For 9 films with (001) faces that contain tellurium, the mean nearest-neighbour distance and surface energy were calculated with SevenNet-0 using SevenNet and are given below.

```
crystal        crystal structure    film  mean nearest-neighbour distance (Å)  surface energy (J/m²)
LaSbTe(001)               P4/nmm   9.4 Å                               3.2556                   0.24
LaTe(001)              rock salt   6.4 Å                               3.2124                   0.21
PbTe(001)              rock salt   9.7 Å                               3.1824                   0.16
InTe(001)              rock salt  18.9 Å                               3.0341                   0.09
Nb4AlTe8(001)              F-43m  16.9 Å                               2.7147                   0.17
RuTe2(001)                  Pa-3  12.8 Å                               2.6129                   0.60
Rh3Te4(001)                 C2/m  11.9 Å                               2.5989                   0.78
ReTeS(001)                 F-43m   5.1 Å                               2.4829                   0.26
FeTe2(001)                  Pnnm   5.8 Å                               2.4211                   0.79
```

A larger mean nearest-neighbour distance mostly goes with a lower surface energy. The trend does not hold for LaSbTe(001) and InTe(001). Although the mean nearest-neighbour distance of LaSbTe(001) is larger (3.2556 Å versus 3.0341 Å), its surface energy, 0.24 J/m², is higher than that of InTe(001), 0.09 J/m². LaSbTe(001) has the largest mean nearest-neighbour distance in the table at 3.2556 Å, while FeTe2(001) has the smallest at 2.4211 Å.